The table below lists the formation energy and density of 13 crystals that contain lithium, all calculated with MACE-MPA-0 in MACE.

| crystal | structure | formation energy (eV/atom) | density (g/cm³) |
|---|---|---|---|
| Li3Si | Cu3Au type | −0.0954 | 1.3 |
| LiTi2S4 | spinel | −1.3680 | 2.9 |
| LiTlCl3 | Fm-3m | −0.9751 | 3.1 |
| LiGaAsCl | I2_12_12_1 | −0.8051 | 3.3 |
| BaLiP | P-6m2 | −0.8922 | 3.7 |
| Li2AgBr3 | C2/m | −1.2476 | 4.4 |
| NaLiAg8Cl10 | P-1 | −0.7992 | 4.7 |
| LiNbSe3 | R-3c | −0.6770 | 4.8 |
| Li2GaBiO4 | P-3m1 | −1.5414 | 5.2 |
| LiMg2Hg | Heusler | −0.2485 | 5.5 |
| LiTi2BiO6 | R3 | −2.5918 | 5.7 |
| LiInO2 | P4/mmm | −1.4456 | 6.0 |
| LiIn2Cu3 | P-3m1 | 0.0716 | 6.3 |

Looking at the density, the extremes are LiIn2Cu3 at 6.3 g/cm³ and Li3Si at 1.3 g/cm³. Comparing the formation energy with the density row by row, no consistent pattern shows up. Averaged over the 3 entries that contain oxygen, the density is 5.6 g/cm³, while the remaining crystals average 4.0 g/cm³.